### Calculated Debye temperature and shear modulus of crystals of space group Cm that contain selenium

In this section I turn to 8 crystals of space group Cm that contain selenium. Their Debye temperature and shear modulus, as listed below, come from calculations with Stillinger-Weber that I carried out in LAMMPS 22 Jul 2025.

```
crystal	elastic Debye temperature (K)	shear modulus (GPa)
Zn4Cd2Se3S3	311.6	35.13
Zn4Cd2TeSe2S3	297.0	33.30
Zn5CdTe3Se3	256.2	29.17
Zn3Cd2Te3Se2	232.1	25.58
ZnCd2Hg3Te3Se3	184.4	20.63
Hg2SeS	182.7	21.29
ZnHg3Te2SeS	169.9	18.11
Cd2Hg3Te4Se	162.8	17.55
```

The highest Debye temperature in the table belongs to Zn4Cd2Se3S3 and the lowest to Cd2Hg3Te4Se. Looking down the table, I see that the crystals with a higher shear modulus mostly show a higher Debye temperature too. I note an exception in Hg2SeS and ZnCd2Hg3Te3Se3. Although Hg2SeS has a higher shear modulus (21.29 GPa) than ZnCd2Hg3Te3Se3 (20.63 GPa), its Debye temperature of 182.7 K is lower than the 184.4 K found for ZnCd2Hg3Te3Se3. The 4 crystals that contain mercury have a mean Debye temperature of 174.9 K, the others one of 274.2 K.